The table summarizes PBEsol results from VASP for the volume per atom, Young's modulus, Debye temperature and formation energy of 11 crystals of space group Imm2.

```
crystal    volume per atom (Å³)  Young's modulus (GPa)  elastic Debye temperature (K)  formation energy (eV/atom)
In2Se3                    28.63                  33.99                         170.33                       -0.48
Hg3Te2Se                  32.63                  38.52                         140.25                       -0.16
Cd3Te2Se                  32.11                  39.50                         167.34                       -0.43
Al2GaBi3                  31.93                  55.35                         190.41                        0.09
Zn3Te2Se                  26.00                  65.60                         237.93                       -0.48
In5As4P                   27.66                  71.12                         247.15                       -0.19
BaSrLi2P2                 23.17                  81.15                         353.85                       -0.97
Al3In2As5                 24.88                  86.48                         308.96                       -0.33
Ga2InAs2P                 23.53                  98.56                         319.11                       -0.29
Al2GaP2N                  16.71                 141.90                         531.29                       -0.50
Hf4NbC3N2                 11.64                 481.91                         581.16                       -1.36
```

Broadly, crystals with a higher Young's modulus also tend to have a higher Debye temperature. Hg3Te2Se does not fit this tendency: its Young's modulus is higher than that of In2Se3 (38.52 GPa against 33.99 GPa), yet its Debye temperature is lower (140.25 K against 170.33 K). The Young's modulus spans from 33.99 GPa for In2Se3 up to 481.91 GPa for Hf4NbC3N2.